This table holds effective electron mass, effective hole mass, lattice parameter a and density for 10 crystals of space group I-4 that contain sulfur. The values come from LDA calculations run in GPAW 26.7.0.

```
crystal     electron mass (mₑ)  hole mass (mₑ)   a (Å)  density (g/cm³)
NaSrLiGeS4                 0.5             1.2  6.7077             3.16
MgZnGaAgS4                 0.2             0.5  5.5395             4.05
LiAl2AgS4                  0.3             1.6  5.5202             3.16
Ga2HgS4                    0.2             0.3  5.4426             5.15
Ga2CdS4                    0.2             0.4  5.4323             4.20
Al2CuAgS4                  0.2             0.7  5.3646             3.90
ZnAlBS4                    0.7             1.0  5.2432             3.09
ZnAlBiS4                   0.9             0.8  5.2401             4.44
ZnGa2S4                    0.2             0.4  5.1965             3.99
ZnAlGaS4                   0.3             0.5  5.1860             3.49
```

Of all entries, LiAl2AgS4 has the largest effective hole mass (1.6 mₑ) and Ga2HgS4 the smallest effective hole mass (0.3 mₑ). In most pairs, the crystal with the higher density has the smaller effective hole mass. Compare ZnAlBiS4 with ZnGa2S4. With 4.44 g/cm³, ZnAlBiS4 has a higher density than ZnGa2S4 (3.99 g/cm³), and still its effective hole mass of 0.8 mₑ is larger than that of ZnGa2S4, which is 0.4 mₑ.